For 9 films with (100) faces we now have surface energy and mean nearest-neighbour distance, calculated at the PET-OMAD-S level in UPET 0.3.1. They are all in the table.

```
crystal,crystal structure,film,surface energy (J/m²),mean nearest-neighbour distance (Å)
Ti5NbN6(100),C2/m,13.5 Å,2.81,2.065
HfTiMo2Si4(100),C2/m,6.3 Å,2.46,2.433
Re2SiGe(100),P2_1,4.8 Å,1.82,2.449
Al2NiPt(100),Pmn2_1,6.2 Å,1.72,2.474
Ga2InAs3(100),I-4m2,8.3 Å,0.58,2.480
RuSb2(100),Pnnm,9.0 Å,1.74,2.550
SrSnP(100),P4/nmm,4.3 Å,0.69,2.586
LaAl2Pd2(100),P4/nmm,8.8 Å,1.14,2.614
Y2AlSi2(100),Immm,10.2 Å,1.41,2.657
```

Roughly speaking, surface energy runs against mean nearest-neighbour distance: a larger mean nearest-neighbour distance mostly goes with a lower surface energy. Not every pair follows it. For Y2AlSi2(100) the mean nearest-neighbour distance is 2.657 Å and for Ga2InAs3(100) it is 2.480 Å, but the surface energy of Y2AlSi2(100) (1.41 J/m²) is higher than that of Ga2InAs3(100) (0.58 J/m²). With mean nearest-neighbour distance values of 2.474 Å and 2.480 Å, Al2NiPt(100) and Ga2InAs3(100) are almost level, yet their surface energies differ clearly (1.72 J/m² against 0.58 J/m²).